Computed band gap and surface energy in a set of films with (11-20) faces

Listed here are 10 films with (11-20) faces together with their band gap and surface energy. The values were computed with LDA in Quantum ESPRESSO.

```
crystal           crystal structure   film  band gap (eV)  surface energy (J/m²)
Li5Br2Cl3(11-20)               R-3m  5.4 Å            4.1                    0.5
Cu2Au(11-20)              CdI2 type  6.8 Å            0.0                    1.6
NbN(11-20)                  WC type  7.3 Å            0.0                    3.4
Cd2TeSe(11-20)                 P3m1  6.6 Å            1.6                    0.3
In3AsP2(11-20)                 P3m1  4.2 Å            1.6                    0.6
Ge3C(11-20)                     R3m  3.6 Å            0.5                    0.7
YAlO3(11-20)                   P3m1  6.6 Å            3.2                    0.4
CaHfO2F2(11-20)                 R3m  7.3 Å            4.7                    0.8
SiC(11-20)                     R-3m  4.6 Å            0.0                    2.6
Al5Ni2(11-20)                  R-3m  5.6 Å            0.0                    1.5
```

A higher surface energy mostly goes together with a smaller band gap in this table. Against the tendency, CaHfO2F2(11-20) shows a higher surface energy than Cd2TeSe(11-20) (0.8 J/m² against 0.3 J/m²) together with a larger band gap (4.7 eV against 1.6 eV).